# Crystals of space group C2/m that contain tellurium: minimum optical phonon frequency, maximum zone-centre phonon frequency without LO shift, volume per atom and formation energy

For 8 crystals of space group C2/m that contain tellurium, the minimum optical phonon frequency, maximum zone-centre phonon frequency without LO shift, volume per atom and formation energy were computed with PET-MAD-S 1.6, using UPET. The results are given in the table.

```
crystal      min. optical phonon at Γ (cm⁻¹)  max. phonon at Γ, no LO shift (cm⁻¹)  volume per atom (Å³)  formation energy (eV/atom)
CdHg4Te3Se2                           -36.34                                130.66                26.646                       -0.17
Ge4Te3Se                             -111.10                                167.93                25.573                       -0.03
Zn3Sn2Te5                             -86.70                                150.92                26.933                       -0.24
Ge4Sn3Te7                             -70.51                                143.31                29.175                       -0.12
Pb6Te2SeS3                             24.18                                183.35                29.905                       -0.62
Pb4TeSeS2                              28.30                                181.23                29.440                       -0.63
Ge6TeSe5                              -95.86                                210.27                23.741                       -0.12
Ge3SnTe4                              -82.44                                151.62                28.099                       -0.07
```

Of all the crystals listed, Ge4Te3Se has the highest formation energy, at -0.03 eV/atom. The lowest value belongs to Pb4TeSeS2, at -0.63 eV/atom. Crystals with a higher formation energy mostly have a lower minimum optical phonon frequency, though this is a tendency and not a strict rule.

Ge4Sn3Te7 and Zn3Sn2Te5 go against this trend. Ge4Sn3Te7 has the higher formation energy of the two (-0.12 eV/atom against -0.24 eV/atom), yet its minimum optical phonon frequency (-70.51 cm⁻¹) is higher than that of Zn3Sn2Te5 (-86.70 cm⁻¹). Of the crystals in the table, 4 contain germanium. Their mean formation energy is -0.08 eV/atom, while the others average -0.41 eV/atom. Some entries in the phonon table are negative. Read these as imaginary frequencies, which tell us that the structure in its present form is not stable.